Here are 16 crystals that contain magnesium. For each I give the formation energy and volume per atom as I calculated them at the revPBE+D3(BJ) level with CP2K.

| crystal | structure | formation energy (eV/atom) | volume per atom (Å³) |
|---|---|---|---|
| MgGeP2 | I-42d | −0.2751 | 21.473 |
| MgZn4O5 | R3m | −1.5683 | 12.148 |
| MgF2 | fluorite | −3.3219 | 10.502 |
| MgCdS2 | P4/mmm | −1.1851 | 18.604 |
| Mg5Zn2O7 | I4/mmm | −2.2827 | 9.603 |
| MgGeAs2 | I-42d | −0.1790 | 24.161 |
| MgPbS2 | P4/mmm | −1.0167 | 22.149 |
| Mg2As2O7 | C2/m | −1.6018 | 12.204 |
| MgF2 | rutile | −3.4178 | 11.537 |
| MgHgS2 | P4/mmm | −0.8886 | 19.124 |
| MgZnCd2Te4 | I-4 | −0.4123 | 32.201 |
| Mg3CdF8 | C2/m | −3.0631 | 12.617 |
| MgSnS2 | P4/mmm | −1.0332 | 20.755 |
| Mg5Cd2O7 | I4/mmm | −2.0919 | 10.846 |
| MgF2 | Pa-3 | −3.3910 | 10.611 |
| MgF2 | Imma | −3.2077 | 19.605 |

There is a loose tendency for crystals with a larger volume per atom to have a higher formation energy too. MgF2 (Imma) and MgZn4O5 don't fit the trend. Although MgF2 (Imma) has the larger volume per atom (19.605 Å³ versus 12.148 Å³), its formation energy is lower: −3.2077 eV/atom against −1.5683 eV/atom. The 4 crystals that contain oxygen have a mean volume per atom of 11.200 Å³. For the others it is 18.612 Å³.